Collected here are 12 crystals that contain silver together with their volume per atom, minimum direct gap and density, as calculated in VASP with PBEsol. Only the mean atomic mass is not a calculated result. It is obtained from the formula.

| crystal | structure | volume per atom (Å³) | minimum direct gap (eV) | mean atomic mass (u) | density (g/cm³) |
|---|---|---|---|---|---|
| NaAgB2H8 | P3m1 | 11.066 | 3.396 | 13 | 2.0 |
| LiAgSb2F12 | R-3m | 17.292 | 1.783 | 37 | 3.5 |
| LiAgF2 | P6_3/mmc | 10.748 | 2.001 | 38 | 5.9 |
| Mg2GaAgS4 | Pmn2_1 | 21.764 | 2.161 | 44 | 3.4 |
| ScAgS2 | P3m1 | 20.076 | 1.888 | 54 | 4.5 |
| Li2AgSb | F-43m | 17.521 | 0.257 | 61 | 5.8 |
| Ta3AgO8 | Pmmn | 13.928 | 1.471 | 65 | 7.7 |
| LaAgO2 | P6_3/mmc | 18.905 | 3.000 | 70 | 6.1 |
| K3Ag3As2 | R-3m | 26.850 | 1.053 | 74 | 4.6 |
| La3AgAu2O6 | C2/m | 18.904 | 2.616 | 85 | 7.4 |
| RbIn2AgBr8 | P-1 | 30.792 | 0.752 | 89 | 4.8 |
| Cs2LuAgI6 | Fm-3m | 40.858 | 2.163 | 131 | 5.3 |

At 40.858 Å³, the volume per atom of Cs2LuAgI6 is the largest in the table. At the other end stands LiAgF2, whose volume per atom of 10.748 Å³ is the smallest. The mean atomic mass and the volume per atom largely go together: a higher mean atomic mass usually comes with a larger volume per atom. Ta3AgO8 and Mg2GaAgS4 provide a counterexample. The mean atomic mass of Ta3AgO8 is higher (65 u against 44 u), but the volume per atom of Ta3AgO8 is smaller (13.928 Å³ against 21.764 Å³).